**Table: density of states near the Fermi level and maximum shift of a host atom, point defects in crystals that contain germanium**

For each of 6 point defects in crystals that contain germanium, the density of states near the Fermi level and maximum shift of a host atom were calculated with GFN1-xTB, using tblite, and are entered in the table.

| crystal | crystal structure | defect | DOS within 0.4 eV of the Fermi level (states/eV per atom) | max. shift of a host atom (Å) |
|---|---|---|---|---|
| Si5GeSnC5 | P3m1 | Si vacancy (site 4 of 5), cell of 35 atoms | 0.26 | 0.363 |
| Ge3C | P3m1 | C-on-Ge antisite (next to 3 C), cell of 36 atoms | 0.33 | 0.763 |
| Ge | Pm-3m | B interstitial, cell of 33 atoms | 0.44 | 0.137 |
| Si3Ge2SnC2 | R3m | Ge vacancy (3-fold site), cell of 31 atoms | 0.21 | 0.528 |
| SiGe7 | Cm | Ge interstitial, cell of 33 atoms | 0.21 | 0.190 |
| TaSi5Ge6 | P-4m2 | Ta interstitial, cell of 25 atoms | 0.53 | 0.370 |

Plotted against the maximum shift of a host atom, the density of states near the Fermi level would show no clear pattern for these entries. Mean maximum shift of a host atom: 0.551 Å for the 3 crystals that contain carbon, 0.232 Å for the rest. Range of maximum shift of a host atom: from 0.137 Å for the B interstitial in Ge up to 0.763 Å for the C-on-Ge antisite in Ge3C.